# A table of mean nearest-neighbour distance and maximum zone-centre phonon frequency without LO shift for crystals that contain beryllium

For this exercise we take 14 crystals that contain beryllium and tabulate their mean nearest-neighbour distance and maximum zone-centre phonon frequency without LO shift, values that were calculated with PET-MAD-S 1.6 using UPET. Only the mean atomic mass does not stem from the calculations, since the formula already determines it.

```
crystal        structure  mean atomic mass (u)  mean nearest-neighbour distance (Å)  max. phonon at Γ, no LO shift (cm⁻¹)
BeO          zinc blende                 12.51                                1.643                                 735.1
BeCuN             P2_1/c                 28.86                                1.730                                 954.2
Be4CdS5              R3m                 30.88                                2.135                                 658.2
Be5TeS4            I-4m2                 30.09                                2.154                                 633.8
Zn2BeS3             Imm2                 39.33                                2.185                                 549.9
Zn2BeSeS2           P3m1                 47.14                                2.240                                 604.5
Be4PbSe4S           Imm2                 59.12                                2.280                                 588.8
BeCuAs          P6_3/mmc                 49.16                                2.373                                 584.8
BePbAs2              R3m                 91.51                                2.420                                 425.2
Be2Hg3Se4S         I-4m2                 96.77                                2.449                                 509.7
Mg2BeCd4Se7          R3m                 75.72                                2.529                                 534.1
CaBe2Sb2           P-3m1                 60.32                                2.643                                 394.4
BeCd2HgTe4            Pm                118.10                                2.643                                 420.9
KBeSb           P6_3/mmc                 56.62                                2.832                                 484.9
```

If we order the crystals by mean nearest-neighbour distance, the maximum zone-centre phonon frequency without LO shift mostly decreases along the list, so a larger mean nearest-neighbour distance tends to come with a lower maximum zone-centre phonon frequency without LO shift. A case that runs against it is Be4PbSe4S, whose mean nearest-neighbour distance of 2.280 Å exceeds the 2.185 Å of Zn2BeS3, while its maximum zone-centre phonon frequency without LO shift of 588.8 cm⁻¹ is higher than the value for Zn2BeS3, 549.9 cm⁻¹. The mean nearest-neighbour distance ranges from 1.643 Å for BeO up to 2.832 Å for KBeSb.